Calculated surface energy and mean nearest-neighbour distance for films with (10-10) faces

The table lists the surface energy and mean nearest-neighbour distance of 9 films with (10-10) faces, all calculated with PET-OMat-S in UPET.

```
crystal          crystal structure    film  surface energy (J/m²)  mean nearest-neighbour distance (Å)
CdS(10-10)                wurtzite  18.1 Å                   0.32                                2.534
MgS(10-10)                  P6_3mc   3.5 Å                   0.72                                2.294
AlP(10-10)                wurtzite   6.7 Å                   0.76                                2.312
CoPdSn2(10-10)               P-3m1  13.6 Å                   0.95                                2.602
NbN(10-10)               NiAs type  10.3 Å                   1.77                                2.186
Co3Ni2Ir(10-10)              P-3m1   8.8 Å                   2.25                                2.438
Ta2AlC(10-10)             P6_3/mmc   5.3 Å                   2.63                                2.275
Nb2C(10-10)              CdI2 type  13.5 Å                   2.76                                2.176
Ta2NbN3(10-10)               P-62m  18.0 Å                   2.81                                2.080
```

CoPdSn2(10-10) reaches the largest mean nearest-neighbour distance in the table (2.602 Å), while Ta2NbN3(10-10) has the smallest (2.080 Å). Crystals with a larger mean nearest-neighbour distance mostly have a lower surface energy. Compare CoPdSn2(10-10) and MgS(10-10): the mean nearest-neighbour distance is 2.602 Å for CoPdSn2(10-10) and 2.294 Å for MgS(10-10), while the surface energy is 0.95 J/m² and 0.72 J/m². Against the tendency, the surface energy of CoPdSn2(10-10) is higher.